Calculated minimum optical phonon frequency, elastic constant C12 and Young's modulus of crystals of space group P4/mmm that contain arsenic

All values in the table are calculated. They cover the minimum optical phonon frequency, elastic constant C12 and Young's modulus of 10 crystals of space group P4/mmm that contain arsenic and come from PBEsol runs in the unnamed plane-wave code.

```json
[
  {"crystal": "TiNbAsC", "min. optical phonon at Γ (cm⁻¹)": -151.0, "C12 (GPa)": 174.6, "Young's modulus (GPa)": 275},
  {"crystal": "Zr2AsN", "min. optical phonon at Γ (cm⁻¹)": -132.4, "C12 (GPa)": 157.9, "Young's modulus (GPa)": 229},
  {"crystal": "Ni5SiAs", "min. optical phonon at Γ (cm⁻¹)": 148.8, "C12 (GPa)": 139.7, "Young's modulus (GPa)": 203},
  {"crystal": "Ni5GeAs", "min. optical phonon at Γ (cm⁻¹)": 143.0, "C12 (GPa)": 135.0, "Young's modulus (GPa)": 179},
  {"crystal": "HfTiAsC", "min. optical phonon at Γ (cm⁻¹)": -146.4, "C12 (GPa)": 134.9, "Young's modulus (GPa)": 259},
  {"crystal": "MgZr2As3Cl", "min. optical phonon at Γ (cm⁻¹)": 47.7, "C12 (GPa)": 91.0, "Young's modulus (GPa)": 114},
  {"crystal": "Mg2AsH", "min. optical phonon at Γ (cm⁻¹)": 108.2, "C12 (GPa)": 45.0, "Young's modulus (GPa)": 100},
  {"crystal": "ZrZn4Sb2As2", "min. optical phonon at Γ (cm⁻¹)": 26.9, "C12 (GPa)": 39.7, "Young's modulus (GPa)": 78},
  {"crystal": "Li5TiAs2N", "min. optical phonon at Γ (cm⁻¹)": 86.2, "C12 (GPa)": 36.1, "Young's modulus (GPa)": 125},
  {"crystal": "Li5ZrAs2N", "min. optical phonon at Γ (cm⁻¹)": -105.4, "C12 (GPa)": 28.3, "Young's modulus (GPa)": 113}
]
```

The Young's modulus ranges from 78 GPa for ZrZn4Sb2As2 to 275 GPa for TiNbAsC. In most cases a crystal with a higher elastic constant C12 also has a higher Young's modulus. Compare Ni5SiAs and HfTiAsC: 139.7 GPa against 134.9 GPa for the elastic constant C12, but 203 GPa against 259 GPa for the Young's modulus, so the Young's modulus of Ni5SiAs is lower despite its higher elastic constant C12. The elastic constant C12 hardly separates Ni5GeAs (135.0 GPa) from HfTiAsC (134.9 GPa), yet their Young's moduli are 179 GPa and 259 GPa. A negative frequency in this table marks an imaginary phonon mode, and a structure with one is not stable in this form.